# Crystals that contain magnesium: calculated minimum direct gaps

We calculated the minimum direct gaps for 14 crystals that contain magnesium and collected the results in the table below. The method was PBE, and the program was GPAW 26.7.0. We did not relax the structures in this step. They had already been relaxed with PBEsol. The mean atomic mass in the table was not a result of the calculations. It followed directly from the chemical formula.

```
crystal             structure  mean atomic mass (u)  minimum direct gap (eV)
MgH2                     Pnma                  8.77                      3.5
MgSO4                     I-4                 20.06                      5.6
NaMgF3       cubic perovskite                 20.86                      6.6
Mg2SiSnO6                  R3                 29.14                      3.7
MgZnAs2O7                  C2                 31.96                      2.8
MgZnGe2O6                  Cm                 33.09                      1.9
Mg2GeSnO6                  R3                 33.59                      3.4
MgSnO3       cubic perovskite                 38.20                      2.1
MgSnO2                 P2_1/m                 43.75                      2.3
Ba2MgWO6                Fm-3m                 57.88                      3.0
Mg3Zn2Se5                Immm                 59.85                      0.5
MgTe              zinc blende                 75.95                      2.3
Mg3Zn2CdTe6              P3m1                 90.14                      1.2
MgZnPb3Te5                 Cm                134.93                      0.6
```

- The mean atomic mass and the minimum direct gap tended to move in opposite directions. Crystals whose mean atomic mass was higher mostly had a minimum direct gap that was smaller.
- The trend breaks for Ba2MgWO6 and MgZnGe2O6. Although the mean atomic mass of Ba2MgWO6 is higher (57.88 u, compared with 33.09 u for MgZnGe2O6), the minimum direct gap of Ba2MgWO6 is larger (3.0 eV, compared with 1.9 eV).
- The largest minimum direct gap in the table belonged to NaMgF3, with 6.6 eV, and the smallest to Mg3Zn2Se5, with 0.5 eV.